This table holds calculated longitudinal speed of sound, formation energy, volume per atom and transverse speed of sound for 8 crystals that contain nickel, obtained with MACE-MPA-0 in MACE.

| crystal | structure | longitudinal speed of sound (km/s) | formation energy (eV/atom) | volume per atom (Å³) | transverse speed of sound (km/s) |
|---|---|---|---|---|---|
| CoNi2PtB2 | Fmm2 | 5.54 | -0.200 | 9.73 | 2.381 |
| Mn2Ni9Pt | P4/mmm | 5.71 | -0.096 | 11.70 | 3.110 |
| FeCo2Ni4Au | Pmm2 | 5.38 | 0.051 | 12.03 | 2.865 |
| Fe3Ni2Pt | Pmma | 5.20 | -0.109 | 12.35 | 2.717 |
| Ni2PdPt | R3m | 4.83 | 0.025 | 13.49 | 2.394 |
| YCo3Ni2 | Cmmm | 5.38 | -0.154 | 13.82 | 2.804 |
| Ni3CuSn2 | Immm | 4.40 | -0.137 | 14.90 | 2.127 |
| NiAg2Sn | Pm | 3.07 | 0.039 | 17.33 | 1.276 |

- A higher transverse speed of sound tended to go with a higher longitudinal speed of sound.
- This did not hold for Fe3Ni2Pt and CoNi2PtB2. Fe3Ni2Pt had a higher transverse speed of sound (2.717 km/s, against 2.381 km/s for CoNi2PtB2), and yet its longitudinal speed of sound was lower: 5.20 km/s against 5.54 km/s.
- The lowest transverse speed of sound in the table belonged to NiAg2Sn (1.276 km/s), the highest to Mn2Ni9Pt (3.110 km/s).